### Crystals that contain gallium: calculated minimum direct gap and effective electron mass

Calculations with GPAW at the rSCAN level yielded the minimum direct gap and effective electron mass reported below for 9 crystals that contain gallium. The geometries were taken from earlier relaxations performed with PBEsol. The mean atomic mass is not a calculated result but follows directly from the chemical formula.

```
crystal    structure  mean atomic mass (u)  minimum direct gap (eV)  electron mass (mₑ)
Sr2TaGaO6      Fm-3m                 52.19                      4.5               1.119
ScGaAs2         P3m1                 66.13                      1.3               0.799
Sc2GaInO6         R3                 37.04                      4.1               0.410
YAl4GaN6          Cm                 29.22                      3.6               0.287
GaAlN2           R3m                 31.18                      3.4               0.241
ZnGa4CdO8      F-43m                 41.76                      2.6               0.240
Sr2GaSbO6      Fm-3m                 46.27                      1.8               0.221
AlGaIn2S6      P-6m2                 51.87                      0.8               0.153
AlGaInAs3       Imm2                 72.72                      1.0               0.068
```

Among the crystals in the table, Sr2TaGaO6 has the largest minimum direct gap (4.5 eV), whereas AlGaIn2S6 has the smallest (0.8 eV). In general, a larger effective electron mass goes along with a larger minimum direct gap in this set. Not all pairs follow the trend. For ScGaAs2, the effective electron mass is larger than for GaAlN2 (0.799 mₑ against 0.241 mₑ), while the minimum direct gap of ScGaAs2 (1.3 eV) is smaller than that of GaAlN2 (3.4 eV).